# Table of distance to the site's neighbours, change in volume per atom and density of states near the Fermi level for point defects in crystals that contain tungsten

This table gives calculated values of the distance to the site's neighbours, change in volume per atom and density of states near the Fermi level for 8 point defects in crystals that contain tungsten. All values come from r2SCAN calculations run in the unnamed code.

| crystal | crystal structure | defect | mean distance to neighbours (Å) | change in volume (%) | DOS within 0.4 eV of the Fermi level (states/eV per atom) |
|---|---|---|---|---|---|
| W3Mo2 | Fmmm | 4.76% Nb | 2.7564 | 0.3 | 0.485 |
| W2B | I4/mcm | Bi-doped, cell of 24 atoms | 2.8600 | 2.5 | 0.477 |
| NbW2Mo | Pmmm | 25% Ta | 2.7665 | 0.0 | 0.421 |
| Ti2WMoSi4 | Pmm2 | 12.5% Ge, +1.5% biaxial strain in the (001) plane | 2.7863 | 0.9 | 0.398 |
| TaNb2WO8 | Cmm2 | 25% Sb | 2.2924 | 3.3 | 0.331 |
| Ta2W2CN3 | P3m1 | Se-doped, cell of 32 atoms | 2.3903 | 4.0 | 0.262 |
| IrWO5 | Amm2 | Nb-doped, cell of 28 atoms | 1.9834 | 0.7 | 0.240 |
| WSiGe | I4mm | Sb-doped, cell of 27 atoms | 2.7373 | 2.0 | 0.170 |

The highest density of states near the Fermi level in the table belongs to W3Mo2 with 4.76% Nb and the lowest density of states near the Fermi level to Sb-doped WSiGe. In most cases, the crystals whose distance to the site's neighbours is larger are also those whose density of states near the Fermi level is higher.

One exception is Ti2WMoSi4 with 12.5% Ge, whose distance to the site's neighbours of 2.7863 Å is larger than the 2.7564 Å of W3Mo2 with 4.76% Nb, whilst its density of states near the Fermi level, 0.398 states/eV per atom, is lower than 0.485 states/eV per atom. Sb-doped WSiGe is another exception. Its distance to the site's neighbours of 2.7373 Å is larger than the value of 2.2924 Å for TaNb2WO8 with 25% Sb, yet its density of states near the Fermi level, 0.170 states/eV per atom, is lower than that of TaNb2WO8 with 25% Sb (0.331 states/eV per atom). NbW2Mo with 25% Ta and Sb-doped WSiGe have nearly the same distance to the site's neighbours (2.7665 Å and 2.7373 Å), but their density of states near the Fermi level differs clearly: 0.421 states/eV per atom against 0.170 states/eV per atom.